Data set on point defects in crystals that contain aluminium: substitution energy and change in volume per atom

Listed below are 9 point defects in crystals that contain aluminium and their substitution energy and change in volume per atom, each computed in MACE 0.3.16 with MACE-MPA-0.

| crystal | crystal structure | defect | substitution energy (eV) | change in volume (%) |
|---|---|---|---|---|
| Al4As3P | Pmm2 | C-doped, −2.4% biaxial strain in the (001) plane, cell of 32 atoms | 2.0 | -1.64 |
| GaAlP2 | R3m | S-doped, cell of 28 atoms | -0.3 | -0.30 |
| AlGaW2B2 | Amm2 | Zn-doped, cell of 30 atoms | 0.4 | -0.15 |
| Zn3AlInO6 | R3m | Ga-doped, cell of 44 atoms | -0.6 | -0.04 |
| AlInSbN | R3m | C-doped, cell of 28 atoms | 1.8 | -0.01 |
| Al3Ga3As4P2 | P3m1 | Sn-doped, cell of 36 atoms | 0.8 | 0.92 |
| Al3Ni | Cmmm | Cd-doped, cell of 32 atoms | 1.0 | 1.53 |
| YScAlInN4 | Cm | O-doped, cell of 32 atoms | -3.2 | 1.58 |
| AlN | wurtzite | As-doped, cell of 36 atoms | 5.0 | 5.04 |

Within this set, the change in volume per atom cannot be inferred from the substitution energy in any clear way. The mean change in volume per atom is 2.20 % among the 3 crystals that contain nitrogen and 0.05 % among those that do not. The changes in volume per atom range from -1.64 % for C-doped Al4As3P to 5.04 % for As-doped AlN. Energies are given for neutral defects, with the pure elements as reference for the exchanged atoms.